The table below lists the effective electron mass and transverse speed of sound of 17 crystals that contain gallium, all calculated with PBEsol in the unnamed code.

| crystal | structure | electron mass (mₑ) | transverse speed of sound (km/s) |
|---|---|---|---|
| AlGa2Ag3S6 | P31m | 0.33 | 2.388 |
| Y2ScGaN4 | Pm | 0.40 | 2.863 |
| Cs2LiGaH6 | P-3m1 | 0.40 | 1.972 |
| Ga3AlN4 | Pm | 0.21 | 4.487 |
| Ga3In2N5 | C2 | 0.08 | 3.490 |
| Al2Ga4PN5 | C2 | 0.18 | 4.294 |
| Zn2GaNO2 | Cmc2_1 | 0.15 | 3.134 |
| Al2GaIn3N6 | P31m | 0.12 | 3.554 |
| GaAuSnS4 | I-4 | 0.14 | 1.711 |
| GaP | wurtzite | 0.18 | 3.549 |
| ScGaO3 | R32 | 0.44 | 4.065 |
| Mg2GaCuSe4 | I-42m | 0.12 | 2.132 |
| Ga3CuP2S2 | P-4m2 | 0.12 | 3.191 |
| ScGaP2O8 | P-4 | 0.71 | 2.244 |
| AlGaO3 | R32 | 0.31 | 4.767 |
| GdGa3O6 | R3 | 0.27 | 3.085 |
| GaIn2B5N8 | Pm | 0.48 | 3.757 |

For these crystals, effective electron mass and transverse speed of sound do not follow each other in any clear way. On average, the effective electron mass is 0.52 mₑ for the 3 crystals that contain scandium, and 0.22 mₑ for the others.